This report covers 11 crystals that contain strontium. Their mean nearest-neighbour distance, band gap and formation energy were obtained from PBE calculations carried out in Quantum ESPRESSO and are given in the following table.

\begin{tabular}{lrrr}
\hline
crystal & mean nearest-neighbour distance (Å) & band gap (eV) & formation energy (eV/atom) \\
\hline
SrSi2 (P4\_132) & 2.6885 & 0.0 & -0.3671 \\
SrPd2Sb2 (P4/nmm) & 2.8550 & 0.0 & -0.7573 \\
Rb2Sr8Si3S5 (Fmm2) & 2.8610 & 0.0 & -0.9697 \\
Sr2AgO4 (I4/mmm) & 2.1513 & 0.0 & -1.5676 \\
BaSrRu2O6 (Fm-3m) & 2.1689 & 0.0 & -1.7401 \\
Sr2SnPbO6 (Fm-3m) & 2.2413 & 0.0 & -1.8291 \\
BaSrV2O6 (P-6m2) & 2.1260 & 0.0 & -2.6108 \\
SrCaO2 (P4/mmm) & 2.5138 & 3.4 & -2.7968 \\
SrZrHfPbO6 (R3m) & 2.1496 & 3.6 & -2.8669 \\
SrCaTi2O6 (P4/mmm) & 2.1092 & 1.9 & -3.1198 \\
Sr2ZrTiO6 (Pmna) & 2.1192 & 2.1 & -3.1745 \\
\hline
\end{tabular}

At the upper end of the range, SrSi2 reaches a formation energy of −0.3671 eV/atom. At the lower end stands Sr2ZrTiO6, with −3.1745 eV/atom. Crystals with a larger mean nearest-neighbour distance tend to have a higher formation energy as well, although the relation is not strict. SrCaO2 and Sr2AgO4 form an exception: the larger mean nearest-neighbour distance belongs to SrCaO2 (2.5138 Å, compared with 2.1513 Å), whereas its formation energy (−2.7968 eV/atom) is lower than that of Sr2AgO4 (−1.5676 eV/atom). BaSrRu2O6 and SrZrHfPbO6 show that a similar mean nearest-neighbour distance need not imply a similar formation energy: their mean nearest-neighbour distances are 2.1689 Å and 2.1496 Å, their formation energies −1.7401 eV/atom and −2.8669 eV/atom.